Maximum zone-centre phonon frequency without LO shift, bulk modulus and transverse speed of sound across crystals that contain cobalt

Table entries give the maximum zone-centre phonon frequency without LO shift, bulk modulus and transverse speed of sound for 11 crystals that contain cobalt. These values come from PET-OMat-S calculations carried out in UPET 0.3.1.

| crystal | structure | max. phonon at Γ, no LO shift (cm⁻¹) | bulk modulus (GPa) | transverse speed of sound (km/s) |
|---|---|---|---|---|
| Co4N | Pm-3m | 626.3 | 212.88 | 3.5 |
| Co3PtSi2Ge2 | Pm | 397.0 | 166.53 | 2.9 |
| Mn2Al3Co | P4/mmm | 365.3 | 150.31 | 4.1 |
| Co2NiRuSi8 | R3m | 364.5 | 149.77 | 3.0 |
| Al3Co2Ag | P4/mmm | 352.5 | 129.49 | 3.2 |
| AlGa4Co5 | P4/mmm | 347.0 | 171.79 | 2.8 |
| Fe2CoNi | P2/m | 290.5 | 180.69 | 2.8 |
| FeCo2Pd | P-6m2 | 258.7 | 158.64 | 2.3 |
| CoNiCuPt | P4mm | 256.8 | 185.81 | 2.6 |
| ZnCo4Pb | P-6m2 | 253.1 | 126.72 | 1.7 |
| FeCo2Te4 | C2/m | 219.5 | 48.22 | 2.3 |

A higher transverse speed of sound usually goes together with a higher maximum zone-centre phonon frequency without LO shift in this table. The tendency does not hold for Al3Co2Ag and Co3PtSi2Ge2: Al3Co2Ag has the higher transverse speed of sound, 3.2 km/s against 2.9 km/s, but a lower maximum zone-centre phonon frequency without LO shift, 352.5 cm⁻¹ against 397.0 cm⁻¹. The maximum zone-centre phonon frequency without LO shift ranges from 219.5 cm⁻¹ for FeCo2Te4 to 626.3 cm⁻¹ for Co4N.